The following table contains the gap between filled and empty levels and distance to the site's neighbours of 11 point defects in crystals that contain oxygen. These values were obtained by calculation with PBEsol, run in the unnamed code.

```
crystal      crystal structure                      defect  gap between filled and empty levels (eV)  mean distance to neighbours (Å)
MgZnO2                  Pmn2_1  Al-doped, cell of 32 atoms                                     0.000                           1.8017
LaNbO4                  I4_1/a  Ru-doped, cell of 48 atoms                                     0.024                           1.8298
SiO2                    rutile   V-doped, cell of 48 atoms                                     0.644                           1.8802
WMoO6                     P2_1  Ta-doped, cell of 32 atoms                                     0.000                           1.9772
LuYTa2O8                    C2                     6.25% N                                     0.468                           1.9843
LaYAl2O6                   R32  Cd-doped, cell of 40 atoms                                     0.000                           2.1440
ThHf2O6                  P-31m                     2.78% N                                     0.829                           2.2264
LiLa2FeO6                  R-3                     8.33% S                                     0.091                           2.2530
TiO2                      Pbcn  Cl-doped, cell of 24 atoms                                     0.000                           2.3491
Ta2O5                     Pmmn                       5% Cl                                     0.000                           2.4510
Cd2H2BrClO2               P3m1   S-doped, cell of 32 atoms                                     0.000                           2.7310
```

No crystal in the table exceeded S-doped Cd2H2BrClO2 in distance to the site's neighbours (2.7310 Å), and none fell below Al-doped MgZnO2 (1.8017 Å). No clear relation between the gap between filled and empty levels and the distance to the site's neighbours was apparent in this table.